Volume per atom, product of resistivity and mean free path and density in a set of crystals of space group R-3m

We calculated the volume per atom, product of resistivity and mean free path and density of 9 crystals of space group R-3m with PBEsol, using VASP 6.6.1, and the results are collected in the table.

| crystal | volume per atom (Å³) | resistivity × mean free path (×10⁻¹⁶ Ω m²) | density (g/cm³) |
|---|---|---|---|
| IrRu3 | 13.5 | 3.98 | 15.2 |
| ReB2 | 8.9 | 9.66 | 13.0 |
| RhRu3 | 13.4 | 4.09 | 12.6 |
| CoRu3 | 12.7 | 4.15 | 11.8 |
| Co3Rh | 11.4 | 5.54 | 10.2 |
| YHfN2 | 12.6 | 11.62 | 9.8 |
| AlCo | 11.9 | 7.09 | 6.0 |
| Mg2Ni3P | 12.5 | 10.21 | 5.6 |
| Ca2N | 23.2 | 31.50 | 2.2 |

As a rule, though not a strict one, the crystals with a higher density are those with a smaller product of resistivity and mean free path. ReB2 does not fit this tendency: its density is higher than that of CoRu3 (13.0 g/cm³ against 11.8 g/cm³), yet its product of resistivity and mean free path is larger (9.66 ×10⁻¹⁶ Ω m² against 4.15 ×10⁻¹⁶ Ω m²). Among the crystals, 3 contain ruthenium. Their mean product of resistivity and mean free path is 4.07 ×10⁻¹⁶ Ω m², whereas that of the others is 12.60 ×10⁻¹⁶ Ω m². With one element exchanged for its heavier group partner each time, the product of resistivity and mean free path goes down throughout: CoRu3 4.15 ×10⁻¹⁶ Ω m², RhRu3 4.09 ×10⁻¹⁶ Ω m², IrRu3 3.98 ×10⁻¹⁶ Ω m². No crystal in the table exceeds Ca2N in product of resistivity and mean free path, which reaches 31.50 ×10⁻¹⁶ Ω m² there, and none falls below IrRu3, at 3.98 ×10⁻¹⁶ Ω m².